### Computed outward shift of the neighbours and maximum shift of a host atom across a set of point defects in crystals that contain phosphorus

This table reports the outward shift of the neighbours and maximum shift of a host atom of 14 point defects in crystals that contain phosphorus, calculated with SevenNet-0+D3(BJ) using SevenNet 0.13.0.

| crystal | crystal structure | defect | mean outward shift of neighbours (Å) | max. shift of a host atom (Å) |
|---|---|---|---|---|
| Al2In3P5 | Imm2 | In-on-Al antisite, cell of 30 atoms | 0.151 | 0.16 |
| BPO4 | I-4 | O vacancy, cell of 29 atoms | -0.214 | 0.49 |
| In6As5P | Cm | P-on-As antisite (site 4 of 5), cell of 36 atoms | -0.073 | 0.08 |
| Al2SbP | R3m | Al vacancy (next to 1 P and 3 Sb), cell of 27 atoms | -0.333 | 0.38 |
| Al2GaIn2P5 | Pm | Al-on-P antisite (site 6 of 10), cell of 40 atoms | 0.112 | 0.28 |
| AlInP2 | P-4m2 | P-on-Al antisite, cell of 32 atoms | -0.069 | 0.07 |
| Al5GaP6 | C222 | Al-on-P antisite (next to 3 Al and 1 Ga), cell of 24 atoms | 0.167 | 0.20 |
| GaAlP2 | Pm | Al-on-P antisite (site 4 of 6), cell of 24 atoms | 0.175 | 0.19 |
| NbPO5 | P4/nmm | O vacancy (next to 1 P), cell of 27 atoms | -0.382 | 0.38 |
| Al3In3As5P | Pmm2 | As vacancy (site 5 of 5), cell of 23 atoms | -0.151 | 1.02 |
| Al2PN | R3m | N-on-P antisite, cell of 28 atoms | -0.325 | 0.42 |
| AlInAsP | R3m | As vacancy (next to 3 Al and 1 In), cell of 31 atoms | -0.356 | 1.30 |
| GaInAsP | R3m | Ga vacancy, cell of 27 atoms | -0.323 | 0.36 |
| NaSrIn3P4 | P-43m | P-on-In antisite, cell of 36 atoms | -0.452 | 0.46 |

Among these crystals, the Al-on-P antisite in GaAlP2 has the largest outward shift of the neighbours, 0.175 Å, and the P-on-In antisite in NaSrIn3P4 the smallest outward shift of the neighbours, -0.452 Å. Crystals with a larger maximum shift of a host atom tend to have a smaller outward shift of the neighbours. An exception is the As vacancy in Al3In3As5P: its maximum shift of a host atom (1.02 Å) is larger than that of the O vacancy in NbPO5 (0.38 Å), yet its outward shift of the neighbours, -0.151 Å, is larger than that of the O vacancy in NbPO5 (-0.382 Å). The tendency is also broken by the O vacancy in BPO4 and the Al vacancy in Al2SbP, since the O vacancy in BPO4, despite its larger maximum shift of a host atom (0.49 Å, compared with 0.38 Å for the Al vacancy in Al2SbP), has an outward shift of the neighbours of -0.214 Å, which is larger than the -0.333 Å of the Al vacancy in Al2SbP. The 4 crystals that contain gallium have a mean outward shift of the neighbours of 0.033 Å, compared with -0.220 Å for the rest.